Listed below are 8 crystals that contain tantalum with their volume per atom and effective electron mass, as obtained from PBEsol calculations in VASP.

\begin{tabular}{lrrr}
\hline
crystal & structure & volume per atom (Å³) & electron mass (mₑ) \\
\hline
LaScTaNbO8 & Cm & 13.26 & 1.7 \\
Li4TaAlO6 & Amm2 & 10.54 & 1.4 \\
BaSr4Ta2Nb2O15 & P3m1 & 13.44 & 0.8 \\
Sr2ScTaO6 & R-3 & 13.01 & 0.7 \\
TaCuO3 & R-3c & 10.95 & 0.6 \\
Na2TaNbO6 & Pm & 12.33 & 0.4 \\
TaTl3O4 & I-43m & 19.61 & 0.4 \\
SrLi2TaNbO7 & Cmmm & 11.74 & 0.4 \\
\hline
\end{tabular}

Between volume per atom and effective electron mass there is no evident correlation here. For LaScTaNbO8 and BaSr4Ta2Nb2O15, the volume per atom is 13.26 Å³ and 13.44 Å³ respectively, nearly the same, whereas the effective electron mass is 1.7 mₑ and 0.8 mₑ.